## Density, density of states near the Fermi level and mean nearest-neighbour distance of crystals of four elements

This table collects calculated density, density of states near the Fermi level and mean nearest-neighbour distance for 10 crystals of four elements, obtained with rev-vdW-DF2 in CP2K 2026.2. Unlike the other columns, the mean atomic mass is not calculated but taken from the formula.

<table>
<tr><th>crystal</th><th>structure</th><th>density (g/cm³)</th><th>DOS within 0.2 eV of the Fermi level (states/eV per atom)</th><th>mean atomic mass (u)</th><th>mean nearest-neighbour distance (Å)</th></tr>
<tr><td>ReMoSe2S2</td><td>Cm</td><td>7.30</td><td>0.4</td><td>84.04</td><td>2.44</td></tr>
<tr><td>InSbTe2Se</td><td>Imm2</td><td>6.28</td><td>0.5</td><td>114.15</td><td>3.06</td></tr>
<tr><td>TaCr2WP4</td><td>Amm2</td><td>8.92</td><td>0.4</td><td>74.08</td><td>2.38</td></tr>
<tr><td>GaGe2BiTe5</td><td>R3m</td><td>6.39</td><td>0.3</td><td>118.00</td><td>2.93</td></tr>
<tr><td>TaMoSe2S2</td><td>P3m1</td><td>6.88</td><td>0.4</td><td>83.16</td><td>2.50</td></tr>
<tr><td>CaYSbS</td><td>P4/mmm</td><td>4.36</td><td>0.0</td><td>70.70</td><td>2.98</td></tr>
<tr><td>BiSbTe2Se</td><td>Imm2</td><td>6.90</td><td>0.6</td><td>132.98</td><td>3.09</td></tr>
<tr><td>ZrHfPdSi</td><td>Pm</td><td>9.17</td><td>0.7</td><td>101.05</td><td>2.65</td></tr>
<tr><td>AlIn4AsN4</td><td>Imm2</td><td>6.04</td><td>0.2</td><td>61.72</td><td>2.17</td></tr>
<tr><td>NbPtSe2S2</td><td>C2/m</td><td>6.52</td><td>0.6</td><td>85.01</td><td>2.50</td></tr>
</table>

In general, the mean nearest-neighbour distance is larger where the mean atomic mass is higher. Compared with CaYSbS, NbPtSe2S2 goes against the tendency. Its mean atomic mass is higher (85.01 u against 70.70 u), but its mean nearest-neighbour distance is smaller (2.50 Å against 2.98 Å). Of all entries, BiSbTe2Se has the largest mean nearest-neighbour distance (3.09 Å) and AlIn4AsN4 the smallest mean nearest-neighbour distance (2.17 Å).